## Crystals that contain silicon: volume per atom and density

Calculations with HSE06+D3 in VASP provide the volume per atom and density of 8 crystals that contain silicon, which are given in the table below. The mean atomic mass is included for reference. It is derived from the formula, not from the calculations.

| crystal | structure | volume per atom (Å³) | density (g/cm³) | mean atomic mass (u) |
|---|---|---|---|---|
| SiTe2 | Ibam | 36.5 | 4.30 | 94.4 |
| SiBiTe3 | R-3 | 33.7 | 6.11 | 124.0 |
| SiTeS | Ima2 | 32.4 | 3.21 | 62.6 |
| SiSbTe3 | R-3 | 32.4 | 5.46 | 106.5 |
| SiS | Cmc2_1 | 22.8 | 2.19 | 30.1 |
| ScSiS3 | P-31m | 21.8 | 2.57 | 33.8 |
| Si4Se7S | P3m1 | 21.2 | 4.55 | 58.1 |
| Si2SeS3 | P-3m1 | 19.2 | 3.34 | 38.6 |

As the volume per atom increases, the mean atomic mass mostly increases too. Compare SiS with Si4Se7S. The volume per atom is larger for SiS (22.8 Å³, against 21.2 Å³), while the mean atomic mass of SiS is lower (30.1 u, against 58.1 u). SiTe2 shows the largest volume per atom in the table (36.5 Å³), while the smallest belongs to Si2SeS3 (19.2 Å³).